### Maximum zone-centre phonon frequency without LO shift and mean nearest-neighbour distance of crystals of three elements

Listed below are 9 crystals of three elements with their maximum zone-centre phonon frequency without LO shift and mean nearest-neighbour distance, all calculated in SIESTA 5.4.2 with PBE.

| crystal | max. phonon at Γ, no LO shift (cm⁻¹) | mean nearest-neighbour distance (Å) |
|---|---|---|
| HfSiO4 (Cmmm) | 831.15 | 1.868 |
| Hf2CN (P-3m1) | 696.51 | 2.301 |
| Sc2AlN3 (P-3m1) | 688.24 | 2.176 |
| Mg4Te3Se (P-4m2) | 296.31 | 2.759 |
| CaMgSi (Pnma) | 294.50 | 2.870 |
| BaClF (P4/nmm) | 284.62 | 2.845 |
| Cu6AsP (P4/mmm) | 244.33 | 2.576 |
| In4NiCu (I422) | 204.10 | 2.766 |
| CaZn2Sb2 (P-3m1) | 188.75 | 2.813 |

A higher maximum zone-centre phonon frequency without LO shift mostly goes with a smaller mean nearest-neighbour distance. CaMgSi has a higher maximum zone-centre phonon frequency without LO shift than In4NiCu (294.50 cm⁻¹ against 204.10 cm⁻¹). Its mean nearest-neighbour distance, at 2.870 Å, is nevertheless larger than the 2.766 Å of In4NiCu. Of the crystals listed, HfSiO4 has the highest maximum zone-centre phonon frequency without LO shift, at 831.15 cm⁻¹, and CaZn2Sb2 the lowest, at 188.75 cm⁻¹.